## Table of layer spacing, energy above the bulk and minimum direct gap for sheets that contain sulfur

The table lists layer spacing, energy above the bulk and minimum direct gap for 6 sheets that contain sulfur. All values were calculated at the r2SCAN+D4 level with the unnamed plane-wave code.

```json
[
  {"crystal": "Cu2SO4", "form": "3 layers", "layer spacing (Å)": 3.63, "energy above the bulk (J/m²)": 0.57, "minimum direct gap (eV)": 1.90},
  {"crystal": "InS", "form": "2 layers", "layer spacing (Å)": 4.50, "energy above the bulk (J/m²)": 0.41, "minimum direct gap (eV)": 2.47},
  {"crystal": "GaInS2", "form": "2 layers", "layer spacing (Å)": 8.05, "energy above the bulk (J/m²)": 0.24, "minimum direct gap (eV)": 1.90},
  {"crystal": "In2SeS", "form": "2 layers", "layer spacing (Å)": 8.18, "energy above the bulk (J/m²)": 0.21, "minimum direct gap (eV)": 1.67},
  {"crystal": "In6Te2Se3S", "form": "2 layers", "layer spacing (Å)": 8.71, "energy above the bulk (J/m²)": 0.20, "minimum direct gap (eV)": 1.47},
  {"crystal": "Bi4SeS5", "form": "3 layers", "layer spacing (Å)": 9.53, "energy above the bulk (J/m²)": 0.24, "minimum direct gap (eV)": 0.81}
]
```

Layer spacing and energy above the bulk tend to move in opposite directions across the table. One exception: layer spacing is 9.53 Å for Bi4SeS5 and 8.18 Å for In2SeS, while energy above the bulk is 0.24 J/m² for Bi4SeS5 and 0.21 J/m² for In2SeS, so the energy above the bulk of Bi4SeS5 is higher despite its larger layer spacing. The highest energy above the bulk in the table is that of Cu2SO4 (0.57 J/m²), the lowest that of In6Te2Se3S (0.20 J/m²). The 3 crystals that contain selenium have a mean energy above the bulk of 0.22 J/m². For the others, the mean is 0.41 J/m².